# Table of density of states near the Fermi level and c-axis product of resistivity and mean free path for crystals that contain rhodium

Included here are 10 crystals that contain rhodium, each with its density of states near the Fermi level and c-axis product of resistivity and mean free path. The calculations were carried out in the unnamed plane-wave code at the PBEsol level.

\begin{tabular}{lrrr}
\hline
crystal & structure & DOS within 0.2 eV of the Fermi level (states/eV per atom) & c-axis product of resistivity and mean free path (×10⁻¹⁶ Ω m²) \\
\hline
Ta2CuRh & I4/mmm & 0.8 & 7.7 \\
NbNi2Rh & P4/mmm & 0.5 & 37.0 \\
BaRh2P2 & I4/mmm & 0.6 & 16.0 \\
TiTaRhRu & P4mm & 0.8 & 7.0 \\
RhRu5 & R32 & 0.9 & 4.4 \\
LaGa3Rh & I4mm & 0.6 & 19.8 \\
Pt2Rh & I4/mmm & 1.9 & 3.6 \\
Al3CuPtRh & P4mm & 0.4 & 16.7 \\
TiCuRhW & P4mm & 0.7 & 18.5 \\
PtRh & P-3m1 & 1.8 & 5.6 \\
\hline
\end{tabular}

Across the set, density of states near the Fermi level ranges from 0.4 states/eV per atom for Al3CuPtRh to 1.9 states/eV per atom for Pt2Rh. There is a broad tendency for a higher density of states near the Fermi level to go with a smaller c-axis product of resistivity and mean free path. One counter-example is LaGa3Rh, whose density of states near the Fermi level of 0.6 states/eV per atom is higher than the 0.4 states/eV per atom of Al3CuPtRh. Even so, its c-axis product of resistivity and mean free path is larger, at 19.8 ×10⁻¹⁶ Ω m² compared with 16.7 ×10⁻¹⁶ Ω m². The 3 crystals that contain platinum have a mean density of states near the Fermi level of 1.4 states/eV per atom. For the remaining entries the mean is 0.7 states/eV per atom.

The calculations say nothing about whether all of these crystals can be made. Some have only ever been proposed in theory.